**Net spin moments per atom in a set of crystals of two elements**

The table below gives the net spin moments per atom of 12 crystals of two elements, calculated with LDA in CP2K 2026.2. These calculations start from structures that had already been relaxed with PBEsol. The mean atomic mass comes from the formula of each crystal rather than from the calculations.

| crystal | mean atomic mass (u) | net moment per atom (μB) |
|---|---|---|
| TiF2 (fluorite) | 29 | 0.7 |
| MnB (Pnma) | 33 | 0.9 |
| MnS2 (Pa-3) | 40 | 0.3 |
| MnS (Cmc2_1) | 43 | 0.0 |
| MnS (R-3m) | 43 | 0.0 |
| Co3C (Pnma) | 47 | 0.8 |
| FeNi (C2/m) | 57 | 1.6 |
| Co3Ni (C2/m) | 59 | 1.4 |
| MnSe (NiAs type) | 67 | 0.0 |
| TiBr2 (fluorite) | 69 | 0.7 |
| FeSb (Cmcm) | 89 | 0.0 |
| MnTe2 (Pa-3) | 103 | 1.0 |

Taking only the 3 crystals that contain sulfur, the net spin moment per atom averages 0.1 μB. The remaining crystals average 0.8 μB. In this table, the net spin moment per atom and the mean atomic mass show no clear relation to each other.